The table below lists the density and formation energy of 9 crystals that contain germanium. All values were calculated with WC in SIESTA.

```
crystal         structure  density (g/cm³)  formation energy (eV/atom)
Cs2GeSnBr6           P4/m              4.3                     -1.4474
Si2Ge3Sn            I-4m2              4.5                      0.0601
SiGe2Sn               R3m              4.8                      0.0758
ScVSiGe                Pm              5.2                     -0.5712
Ge2SnN4               R3m              6.6                     -0.1100
Zr3HfSi3Ge             Pm              7.2                     -0.9440
TaNb3In2Ge4Sb2       I4mm              8.8                     -0.1514
Ta2NbGe3            P-3m1             10.4                      0.0108
Ni2Pt2SiGe           P4mm             12.8                     -0.5098
```

The highest formation energy in the table was found for SiGe2Sn, at 0.0758 eV/atom, while the lowest formation energy was that of Cs2GeSnBr6, at -1.4474 eV/atom. Sorting the crystals by density did not bring them into any recognisable order of formation energy.